Using PBEsol in Quantum ESPRESSO, effective electron mass and refractive index were calculated for 13 crystals of three elements, and the table gives the results. All structures come from an earlier relaxation with PBE, a different method.

```
crystal         structure  electron mass (mₑ)  long-wavelength refractive index
AsH4F              P6_3mc               0.593                             1.284
SiGeO4              F-43m               0.480                             1.481
KClO3                 R3m               1.402                             1.524
KBrO3                 R3m               0.850                             1.660
KIO3                  R3m               0.456                             1.883
SiGeO4               Cmmm               0.322                             1.999
SrSnO3   cubic perovskite               0.171                             2.126
Li2PtH4            I4/mmm               0.360                             2.194
BaZrO3   cubic perovskite               0.499                             2.223
GaAlN2               P3m1               0.224                             2.288
ZrHfO4              P-4m2               0.880                             2.295
BaTiO3               P4mm               0.631                             2.424
TiSiC2               P3m1               0.889                             3.588
```

Comparing the refractive index with the effective electron mass row by row gives no clear pattern. A mean effective electron mass of 0.903 mₑ belongs to the 3 crystals that contain potassium. For the remaining crystals it is 0.505 mₑ.